### The maximum gap near the Fermi level and maximum atomic spin moment of point defects in crystals that contain germanium

Listed below are 10 point defects in crystals that contain germanium together with their maximum gap near the Fermi level and maximum atomic spin moment, as calculated in VASP 6.6.1 at the LDA level. Note for reference: the atomic positions and cells were relaxed with PBE before these calculations were run.

| crystal | crystal structure | defect | max. gap near the Fermi level (eV) | max. spin moment of an atom (μB) |
|---|---|---|---|---|
| Ge2AsP | – | 11.1% Si, sheet | 0.927 | 0.2 |
| GeSnO4 | Pmn2_1 | Ge vacancy, cell of 23 atoms | 1.043 | 0.6 |
| GeC7 | P-43m | H interstitial, cell of 65 atoms | 1.192 | 0.3 |
| ZnCdGe2O6 | R3 | Ge vacancy (site 1 of 2), cell of 39 atoms | 1.302 | 0.4 |
| Si3Ge3N8 | Pm | Si vacancy (site 1 of 3), cell of 27 atoms | 2.318 | 0.3 |
| ZrHfGe2O8 | I-4 | Ge vacancy (site 2 of 2), cell of 23 atoms | 3.204 | 0.6 |
| HfSiGe2O8 | P2 | Ge vacancy (site 1 of 2), cell of 23 atoms | 3.236 | 0.5 |
| Al4GeO8 | C2/m | 12.5% Zn | 3.311 | 0.2 |
| Mg2SiGeO6 | R3 | Ge vacancy, cell of 39 atoms | 3.641 | 0.5 |
| Zr3GeO8 | I-42m | Zr vacancy (8-fold site), cell of 23 atoms | 4.182 | 0.0 |

Knowing the maximum atomic spin moment of a crystal here tells us little about its maximum gap near the Fermi level.